# Calculated mean nearest-neighbour distances for crystals of space group Cm

For 9 crystals of space group Cm, mean nearest-neighbour distances were computed at the r2SCAN+rVV10 level with VASP, as listed below. Mean atomic mass needs no calculation. The formula fixes it.

```
crystal       mean nearest-neighbour distance (Å)  mean atomic mass (u)
ScAlIn2N4                                    2.01                 44.70
Si3Ge3SnC                                    2.18                 54.11
Al3PSeS2                                     2.30                 36.43
Al3AsSeS2                                    2.31                 42.71
Al3SbSeS2                                    2.36                 49.40
SiGe7                                        2.43                 67.06
NbMoSn2Se3S5                                 2.49                 68.62
TiSn2Se3S3                                   2.55                 68.71
Ge2Sb4Te5Se3                                 2.90                107.66
```

Where the mean atomic mass is higher, the mean nearest-neighbour distance is usually larger too. Compare ScAlIn2N4 with Al3PSeS2: mean atomic mass 44.70 u and 36.43 u, mean nearest-neighbour distance 2.01 Å and 2.30 Å. Here the higher mean atomic mass comes with the smaller mean nearest-neighbour distance.

Si3Ge3SnC and Al3AsSeS2 also go against the tendency. The mean atomic mass of Si3Ge3SnC is higher, 54.11 u compared with 42.71 u, while the mean nearest-neighbour distance of Si3Ge3SnC is smaller, 2.18 Å compared with 2.31 Å for Al3AsSeS2. Of all entries, Ge2Sb4Te5Se3 reaches the largest mean nearest-neighbour distance (2.90 Å), while ScAlIn2N4 has the smallest (2.01 Å).